## Calculated mean nearest-neighbour distance, density of states near the Fermi level and work function of films with (10-10) faces

The table below lists the mean nearest-neighbour distance, density of states near the Fermi level and work function of 13 films with (10-10) faces. All values were calculated with PBEsol in VASP.

```
crystal            crystal structure                     film  mean nearest-neighbour distance (Å)  DOS within 0.2 eV of the Fermi level (states/eV per atom)  work function (eV)
TaCo2(10-10)                P6_3/mmc                    4.1 Å                               2.3761                                                       1.53                 4.2
CoNi(10-10)                     R-3m                    4.9 Å                               2.3746                                                       1.40                 4.8
NiSb(10-10)                NiAs type                   13.6 Å                               2.5293                                                       0.60                 4.6
Y3Mg3AlTl2(10-10)                  –  13 Å, Al at the surface                               2.9397                                                       0.75                 3.3
TaN(10-10)                 NiAs type                    7.5 Å                               2.1576                                                       0.47                 4.4
LiMg2(10-10)                   P-3m1                   10.9 Å                               3.0482                                                       0.48                 3.6
PdPtSi(10-10)                  P-62m                   22.2 Å                               2.4236                                                       0.22                 5.0
ZrTaN2(10-10)                  P-3m1                    5.2 Å                               2.1106                                                       0.70                 4.0
ZrN(10-10)                         –   8 Å, Zr at the surface                               2.2209                                                       0.38                 3.4
Mg2Pb(10-10)               CdI2 type                   11.7 Å                               3.0450                                                       0.42                 3.6
CoNi2Si6(10-10)                P-3m1                    6.5 Å                               2.2782                                                       0.52                 4.9
ZrTa2N3(10-10)                     –   8 Å, Zr at the surface                               2.1650                                                       0.40                 3.6
FeNi(10-10)                     R-3m                    5.0 Å                               2.4148                                                       1.09                 4.7
```

In this table, the mean nearest-neighbour distance and the work function show no clear relation to each other. The largest mean nearest-neighbour distance in the table belongs to LiMg2(10-10) (3.0482 Å), and the smallest belongs to ZrTaN2(10-10) (2.1106 Å).